## Exercise on films with (100) faces: ionisation energy and mean nearest-neighbour distance

We start from 7 films with (100) faces. For each of them the table gives the ionisation energy and mean nearest-neighbour distance, calculated at the PBEsol level with the unnamed plane-wave code.

| crystal | crystal structure | film | ionisation energy (eV) | mean nearest-neighbour distance (Å) |
|---|---|---|---|---|
| SiO2(100) | Pna2_1 | 5.1 Å | 8.4 | 1.621 |
| TiWO5(100) | Pmn2_1 | 7.6 Å | 7.0 | 1.778 |
| SrZnO2(100) | Pnma | 5.8 Å | 5.1 | 2.001 |
| Hf2N2O(100) | C2/m | 4.4 Å | 4.9 | 2.033 |
| InAg2BS4(100) | I-4 | 11.1 Å | 4.9 | 2.115 |
| MgAg2GeTe4(100) | I-42m | 15.8 Å | 5.5 | 2.649 |
| Sr5TeSe4(100) | I4/m | 9.9 Å | 4.4 | 3.004 |

- The mean nearest-neighbour distance is largest for Sr5TeSe4(100), at 3.004 Å, and smallest for SiO2(100), at 1.621 Å.
- In most cases, the crystal with the larger mean nearest-neighbour distance has the lower ionisation energy.
- A counterexample is found in MgAg2GeTe4(100) and Hf2N2O(100): 2.649 Å against 2.033 Å in mean nearest-neighbour distance, so MgAg2GeTe4(100) has the larger mean nearest-neighbour distance, but 5.5 eV against 4.9 eV in ionisation energy, so its ionisation energy is higher.